## Calculated minimum direct gaps of crystals that contain aluminium

We calculated the minimum direct gaps of 10 crystals that contain aluminium with PBEsol0, using VASP, and the results are given below. The structures had been relaxed beforehand with PBEsol. The mean atomic mass needed no calculation beyond the formula.

```
crystal     structure  mean atomic mass (u)  minimum direct gap (eV)
ScAl3O6            R3                    22                    7.891
ScAlMgO4          R3m                    23                    6.699
LiAlCl4         P-42c                    29                    7.902
Al3AsPN          P3m1                    33                    0.420
Y2ScAlO6        P-6m2                    35                    5.561
Al2InN3          P3m1                    35                    3.028
AlGaSbP          P3m1                    62                    0.364
Al2SbAs         P-4m2                    63                    2.003
Al3GaSb4        P-43m                    80                    2.086
Al2InSb2As       P3m1                    81                    1.591
```

The minimum direct gap ranged from 0.364 eV for AlGaSbP to 7.902 eV for LiAlCl4. Crystals with a higher mean atomic mass mostly had a smaller minimum direct gap. A counterexample was Al3GaSb4 compared with Al3AsPN. Its mean atomic mass of 80 u exceeded the 33 u of Al3AsPN, but its minimum direct gap of 2.086 eV was larger than the 0.420 eV of Al3AsPN. Across the table, the 3 crystals that contain oxygen had a mean minimum direct gap of 6.717 eV, and the others one of 2.485 eV.